In this example, 13 crystals that contain silver are compared. Their volume per atom and density were calculated with r2SCAN, using VASP 6.6.1. The mean atomic mass in the table is not a result of the calculations. It follows directly from the formula.

\begin{tabular}{lrrrr}
\hline
crystal & structure & volume per atom (Å³) & density (g/cm³) & mean atomic mass (u) \\
\hline
Cs2AgBiI2Br4 & I4/mmm & 39.2 & 4.893 & 115.6 \\
Cd2AgSn & F-43m & 22.3 & 8.414 & 112.8 \\
Ag3Pd3Sn2 & R3m & 17.2 & 10.599 & 110.0 \\
AgHgO & P4/mmm & 18.1 & 9.937 & 108.2 \\
AgRu & WC type & 15.3 & 11.315 & 104.5 \\
Ag3As & Pmm2 & 17.9 & 9.259 & 99.6 \\
Ni2Cu3Ag4Sn3 & P3m1 & 16.0 & 9.495 & 91.3 \\
Ga4Ag3 & Amm2 & 17.7 & 8.083 & 86.1 \\
Y3Zn2Ag & P-3m1 & 23.1 & 6.061 & 84.2 \\
BeAg2SiS4 & I-4 & 19.1 & 4.145 & 47.6 \\
LiMg2Ag & Heusler & 18.2 & 3.734 & 40.9 \\
Li2AlAg & Heusler & 15.1 & 4.081 & 37.2 \\
KAgSiF6 & F-43m & 15.4 & 3.459 & 32.1 \\
\hline
\end{tabular}

For AgRu, the density is highest in the table, at 11.315 g/cm³. For KAgSiF6, it is lowest, at 3.459 g/cm³. A higher mean atomic mass mostly goes with a higher density in this table, but not in every case. An exception to this tendency is formed by Cs2AgBiI2Br4 and Ni2Cu3Ag4Sn3. The mean atomic mass of Cs2AgBiI2Br4 is higher (115.6 u against 91.3 u), yet its density (4.893 g/cm³) is lower than that of Ni2Cu3Ag4Sn3 (9.495 g/cm³). Why is Cs2AgBiI2Br4 less dense than Ni2Cu3Ag4Sn3 when its atoms are heavier? The atoms of Cs2AgBiI2Br4 take up more room (39.2 Å³ compared with 16.0 Å³), and this outweighs the greater mass. Another exception is seen when Cd2AgSn is compared with AgRu. Although the mean atomic mass of Cd2AgSn is higher (112.8 u versus 104.5 u), the density of Cd2AgSn is lower, with 8.414 g/cm³ against 11.315 g/cm³. In Cd2AgSn the atoms are heavier than in AgRu, yet the density is lower. This is because the volume per atom of Cd2AgSn, 22.3 Å³, is greater than that of AgRu, 15.3 Å³. For the 3 crystals that contain tin, the density averages 9.503 g/cm³. The remaining crystals average 6.497 g/cm³.